The table lists the density, volume per atom and formation energy of 7 crystals of two elements, as calculated with LDA in CP2K 2026.2. The mean atomic mass given in the table is derived from the formula, not from the calculations.

| crystal | structure | density (g/cm³) | volume per atom (Å³) | mean atomic mass (u) | formation energy (eV/atom) |
|---|---|---|---|---|---|
| ZnBi | Pbca | 8.920 | 25.536 | 137 | 0.1350 |
| Ga3Ge | C2/m | 6.626 | 17.655 | 70 | 0.0965 |
| NiAs | NiAs type | 8.215 | 13.505 | 67 | -0.2992 |
| Y2O3 | P4_2/mcm | 4.969 | 15.092 | 45 | -3.6006 |
| CuS2 | Pa-3 | 4.643 | 15.221 | 43 | -0.3515 |
| Al4Cu | I4/mmm | 3.941 | 14.448 | 34 | -0.0834 |
| GeH4 | Cmcm | 3.276 | 7.771 | 15 | 0.1785 |

Among the crystals listed, ZnBi has the highest density, at 8.920 g/cm³, and GeH4 the lowest, at 3.276 g/cm³. Crystals with a higher density tend to have a higher mean atomic mass as well. This tendency is not followed by NiAs and Ga3Ge. Although NiAs has the higher density (8.215 g/cm³ against 6.626 g/cm³), its mean atomic mass is lower (67 u against 70 u). That Ga3Ge is less dense than NiAs in spite of its heavier atoms is due to the space those atoms occupy. The volume per atom is 17.655 Å³, compared with 13.505 Å³ for NiAs, and since density is the mean atomic mass divided by the volume per atom, this is sufficient to make Ga3Ge the less dense crystal.